This table contains 9 films with (10-10) faces together with their band gap and ionisation energy, each calculated with PBE as implemented in PySCF 2.15.1.

| crystal | crystal structure | film | band gap (eV) | ionisation energy (eV) |
|---|---|---|---|---|
| Cd2TeSe(10-10) | – | 8 Å, Te at the surface | 1.041 | 5.091 |
| In2AsN(10-10) | – | 8 Å, N at the surface | 0.178 | 4.725 |
| CdSe(10-10) | – | 8 Å, Se at the surface | 1.379 | 5.744 |
| In2SbAs(10-10) | – | 8 Å, Sb at the surface | 0.286 | 4.210 |
| InAs(10-10) | – | 8 Å, As at the surface | 0.820 | 4.839 |
| Cd2SeS(10-10) | – | 8 Å, S at the surface | 1.533 | 6.002 |
| K3I2Br(10-10) | P-3m1 | 4.3 Å | 2.991 | 5.171 |
| CsTlI2(10-10) | P-3m1 | 13.5 Å | 2.894 | 5.522 |
| In2AsP(10-10) | – | 8 Å, P at the surface | 1.007 | 5.312 |

The ionisation energy tends to increase with the band gap: crystals whose band gap is larger mostly have a higher ionisation energy. An exception is K3I2Br(10-10): its band gap is larger than that of CdSe(10-10) (2.991 eV against 1.379 eV), yet its ionisation energy is lower (5.171 eV against 5.744 eV). With 2.991 eV, the band gap of K3I2Br(10-10) is the largest in the set. With 0.178 eV, that of In2AsN(10-10) is the smallest.